The table below lists the mean nearest-neighbour distance, electron affinity and band gap of 11 sheets that contain chlorine, all calculated with PBE+D3(BJ) in VASP.

| crystal | form | mean nearest-neighbour distance (Å) | electron affinity (eV) | band gap (eV) |
|---|---|---|---|---|
| Cd2HgCl6 | 2 layers | 2.6622 | 4.93 | 2.7 |
| YCl3 | 2 layers | 2.6418 | 3.45 | 4.8 |
| BiClO | 3 layers | 2.5742 | 4.81 | 2.7 |
| InAgCl4 | single layer | 2.5624 | 4.48 | 2.1 |
| CdCl2 | turned 180°, Cl over Cd | 2.6566 | 4.22 | 3.7 |
| AlClO | single layer | 2.0145 | 1.94 | 5.9 |
| AlCl3 | 5 layers | 2.3296 | 2.55 | 5.2 |
| ScCl3 | 3 layers | 2.4921 | 4.33 | 3.8 |
| BeCl2 | 3 layers | 2.2491 | 1.71 | 5.9 |
| GaTeCl | 3 layers | 2.3522 | 4.27 | 2.2 |
| MgCl2 | 4 layers | 2.5014 | 2.33 | 5.7 |

Looking at the mean nearest-neighbour distance, the two ends of the range are Cd2HgCl6 at 2.6622 Å and AlClO at 2.0145 Å. On the whole, crystals with a larger electron affinity also have a larger mean nearest-neighbour distance, although the pattern is not perfect. InAgCl4 and CdCl2 are a case where the tendency fails, since InAgCl4 has the larger electron affinity (4.48 eV compared with 4.22 eV) but a mean nearest-neighbour distance that is smaller (2.5624 Å compared with 2.6566 Å).